We calculated the Fermi velocity and volume per atom of 18 crystals of two elements with LDA, using CP2K. The results are collected in the table.

```
crystal    structure  mean Fermi velocity (×10⁵ m/s)  volume per atom (Å³)
Al3Cu         I4/mmm                            12.2                  14.3
BiSe       rock salt                            10.7                  27.5
GaSe       NiAs type                             9.1                  19.9
GaP        rock salt                             8.9                  16.2
SiC             Pmma                             7.5                  10.4
CuN2        fluorite                             6.7                   8.7
NiSb       NiAs type                             5.9                  16.6
LaH2        fluorite                             5.5                  14.4
TiAs       rock salt                             4.6                  16.4
ZrGe       NiAs type                             4.5                  20.3
MoGe         WC type                             4.4                  15.2
NiO        rock salt                             4.3                   8.3
GaSe     zinc blende                             4.2                  27.1
TiZn3     Cu3Au type                             3.7                  13.9
VAl          WC type                             3.6                  13.7
YMg        CsCl type                             3.1                  25.9
VNi3          I4/mmm                             2.8                  10.4
VSe        rock salt                             2.1                  17.0
```

In this table, the volume per atom and the Fermi velocity showed no clear relation to each other. The mean volume per atom was 22.9 Å³ among the 4 crystals that contain selenium and 14.6 Å³ among the rest. Densities calculated with LDA are usually slightly too high, because its volumes are slightly smaller than measured.